This table covers 13 films that contain aluminium. It shows the band gap and electron affinity of each. The values were computed with LAK, using VASP. Before these calculations, the structures had been relaxed with PBE.

| crystal | crystal structure | film | band gap (eV) | electron affinity (eV) |
|---|---|---|---|---|
| Al2PN(11-20) | P3m1 | 8.7 Å | 1.8 | 3.593 |
| Al2SbP(11-20) | R3m | 16.6 Å | 0.9 | 4.002 |
| Al3PN2(100) | Imm2 | 10.0 Å | 2.4 | 3.330 |
| AlSb(110) | zinc blende | 17.6 Å | 1.1 | 3.920 |
| Al2O3(10-11) | R-3c | 7.9 Å | 4.4 | 3.376 |
| Al3As2P(010) | Imm2 | 12.0 Å | 1.7 | 4.099 |
| GaAlN2(11-20) | P3m1 | 9.5 Å | 2.8 | 3.297 |
| Al2GaAs2P(010) | Imm2 | 6.0 Å | 1.0 | 4.733 |
| InAlN2(100) | Pna2_1 | 14.4 Å | 1.4 | 4.060 |
| AlInP2(11-20) | R3m | 8.1 Å | 2.1 | 3.867 |
| AlP(10-10) | wurtzite | 6.7 Å | 2.4 | 3.695 |
| AlGaO3(100) | C2/m | 11.8 Å | 3.8 | 3.428 |
| TaAlO4(110) | C2/m | 3.6 Å | 4.7 | 2.950 |

Crystals with a larger electron affinity mostly have a smaller band gap. This is a tendency, not a strict rule. Al2O3(10-11) and GaAlN2(11-20) go against this tendency. Al2O3(10-11) has the larger electron affinity, 3.376 eV against 3.297 eV. Yet its band gap is larger, 4.4 eV against 2.8 eV.